Table of density, band gap, shear modulus and mean nearest-neighbour distance for crystals that contain indium

For 7 crystals that contain indium, the table shows the density, band gap, shear modulus and mean nearest-neighbour distance. These were obtained from PBE+D3(BJ)-ATM calculations in the unnamed code.

| crystal | structure | density (g/cm³) | band gap (eV) | shear modulus (GPa) | mean nearest-neighbour distance (Å) |
|---|---|---|---|---|---|
| ScInN2 | P4/mmm | 6.47 | 0.55 | 118.9 | 2.28 |
| AlGaIn2O6 | P-6m2 | 6.13 | 1.75 | 81.0 | 1.97 |
| Ga2In2AsP3 | Cmm2 | 4.74 | 0.60 | 37.7 | 2.44 |
| AlGaIn2AsP3 | Cm | 4.37 | 0.99 | 37.0 | 2.43 |
| Al2In2AsP3 | Cmm2 | 4.00 | 1.28 | 36.5 | 2.43 |
| AlGaIn2S6 | P-6m2 | 4.13 | 0.34 | 29.8 | 2.44 |
| AlGaIn2Se6 | P-6m2 | 5.41 | 0.00 | 19.1 | 2.57 |

Most crystals with a higher shear modulus have a smaller mean nearest-neighbour distance. The rule is not strict. The tendency fails for Ga2In2AsP3 and Al2In2AsP3. Of the two, Ga2In2AsP3 has the higher shear modulus, with 37.7 GPa against 36.5 GPa. But the mean nearest-neighbour distance of Ga2In2AsP3 is larger: 2.44 Å against 2.43 Å.